Values of net spin moment per atom and degree of spin polarisation near the Fermi level for 6 crystals that contain sulfur. They were calculated in VASP with PBE+rVV10L. Before these calculations, all structures had been relaxed with PBE+D3(BJ). Mean atomic mass comes from the formula alone, not from the calculations.

```
crystal,structure,mean atomic mass (u),net moment per atom (μB),degree of spin polarisation (%)
VSnSeS3,P3m1,57.47,0.2,87
VPtS4,P2/m,62.38,0.2,74
V2TeS3,P3m1,54.28,0.3,47
VMoSe2S2,P-6m2,61.49,0.1,44
VWSe2S2,P3m1,76.14,0.1,43
TaReSeS3,P3m1,90.39,0.0,14
```

Degree of spin polarisation near the Fermi level ranges from 14 % for TaReSeS3 to 87 % for VSnSeS3. A higher degree of spin polarisation near the Fermi level mostly goes with a larger net spin moment per atom in this table. VSnSeS3 goes against this: its degree of spin polarisation near the Fermi level is higher than that of V2TeS3 (87 % against 47 %), yet its net spin moment per atom is smaller (0.2 μB against 0.3 μB). These calculations do not show whether all of these crystals can be made. Some exist only on paper.